# Density of states near the Fermi level and defect formation energy of lanthanum vacancies

I ran 10 lanthanum vacancies through VASP at the PBEsol level. The table gives their density of states near the Fermi level and defect formation energy.

\begin{tabular}{lrrrr}
\hline
crystal & crystal structure & defect & DOS within 0.4 eV of the Fermi level (states/eV per atom) & defect formation energy (eV) \\
\hline
LaIr3 & R-3m & La vacancy (20-fold site), cell of 35 atoms & 0.9 & 2.83 \\
La2BiO2 & I4/mmm & La vacancy, cell of 24 atoms & 0.3 & 7.12 \\
La8Te & P-62m & La vacancy (12-fold site), cell of 26 atoms & 1.4 & 1.22 \\
LaSi & Pnma & La vacancy, cell of 31 atoms & 0.8 & 1.59 \\
LaSb & rock salt & La vacancy, cell of 31 atoms & 0.4 & 3.14 \\
LaCo2B2 & I4/mmm & La vacancy, cell of 24 atoms & 0.4 & 3.99 \\
LaMnSi & P4/nmm & La vacancy, cell of 23 atoms & 0.9 & 3.09 \\
LaYCu2Sb4 & P4mm & La vacancy, cell of 31 atoms & 0.4 & 4.14 \\
LaMgNi4 & F-43m & La vacancy, cell of 23 atoms & 1.0 & 2.80 \\
LaCo2P2 & I4/mmm & La vacancy, cell of 24 atoms & 0.8 & 3.86 \\
\hline
\end{tabular}

- Of all these crystals, the La vacancy in La2BiO2 has the highest defect formation energy and the La vacancy in La8Te the lowest. The values are 7.12 eV and 1.22 eV.
- There is a rough inverse trend. A higher defect formation energy mostly comes with a lower density of states near the Fermi level.
- Compare the La vacancy in LaIr3 with the La vacancy in LaSi. The La vacancy in LaIr3 has a higher defect formation energy (2.83 eV against 1.59 eV). Its density of states near the Fermi level, though, is higher: 0.9 states/eV per atom against 0.8 states/eV per atom.

These are neutral defects. Their energies count atoms as exchanged with the pure elements.